For 9 crystals that contain gallium we calculated the minimum optical phonon frequency and basal-plane thermal expansion coefficient at 300 K with PBEsol in VASP, and the results are in the table below.

| crystal | min. optical phonon at Γ (cm⁻¹) | basal-plane thermal expansion coefficient at 300 K (×10⁻⁶/K) |
|---|---|---|
| GaAgO2 (R-3m) | 84 | 10.71 |
| SrGaGeH (P3m1) | 119 | 10.69 |
| Ga4AsP3 (R3m) | 59 | 5.50 |
| CaGaSnH (P3m1) | 134 | 14.84 |
| BaGaSnH (P3m1) | 96 | 11.12 |
| Ga2InN3 (P3m1) | 84 | 4.60 |
| ScGaInN3 (P3m1) | 111 | 10.56 |
| Ga4SbAs3 (P3m1) | 40 | 5.99 |
| AlGa3Sb4 (R3m) | 38 | 5.95 |

There is a rough trend that the basal-plane thermal expansion coefficient at 300 K is larger where the minimum optical phonon frequency is higher. The trend breaks for Ga2InN3 and Ga4SbAs3. Ga2InN3 has a minimum optical phonon frequency of 84 cm⁻¹ and Ga4SbAs3 one of 40 cm⁻¹, yet the basal-plane thermal expansion coefficient at 300 K is 4.60 ×10⁻⁶/K for Ga2InN3 and 5.99 ×10⁻⁶/K for Ga4SbAs3, so smaller for Ga2InN3. The same happens with SrGaGeH and BaGaSnH. Of the two, SrGaGeH has the higher minimum optical phonon frequency (119 cm⁻¹ vs. 96 cm⁻¹), while its basal-plane thermal expansion coefficient at 300 K (10.69 ×10⁻⁶/K) is smaller than that of BaGaSnH (11.12 ×10⁻⁶/K).